Each row gives outward shift of the neighbours and maximum shift of a host atom for one of 8 gallium vacancies in crystals that contain oxygen. The numbers were calculated with PET-OMat-S+D3(BJ), using UPET 0.3.1.

| crystal | crystal structure | defect | mean outward shift of neighbours (Å) | max. shift of a host atom (Å) |
|---|---|---|---|---|
| Sc3GaO6 | R-3 | Ga vacancy, cell of 39 atoms | 0.12 | 0.133 |
| MgAlGaO4 | Imma | Ga vacancy, cell of 27 atoms | 0.15 | 0.176 |
| AlGaO3 | R3c | Ga vacancy, cell of 39 atoms | 0.15 | 0.200 |
| GaInCu2O4 | Pmma | Ga vacancy, cell of 31 atoms | 0.20 | 0.220 |
| Ga2O3 | R-3c | Ga vacancy, cell of 39 atoms | 0.16 | 0.251 |
| GaInO3 | R-3 | Ga vacancy, cell of 39 atoms | 0.21 | 0.268 |
| Ga2CdO4 | spinel | Ga vacancy, cell of 27 atoms | 0.24 | 0.285 |
| GaInAg2O4 | P2/m | Ga vacancy, cell of 31 atoms | 0.30 | 0.354 |

The maximum shift of a host atom ranges from 0.133 Å for the Ga vacancy in Sc3GaO6 to 0.354 Å for the Ga vacancy in GaInAg2O4. On the whole, the outward shift of the neighbours is larger in crystals whose maximum shift of a host atom is larger. The Ga vacancy in Ga2O3 and the Ga vacancy in GaInCu2O4 go against this tendency. The Ga vacancy in Ga2O3 has the larger maximum shift of a host atom (0.251 Å against 0.220 Å), but its outward shift of the neighbours is smaller (0.16 Å against 0.20 Å).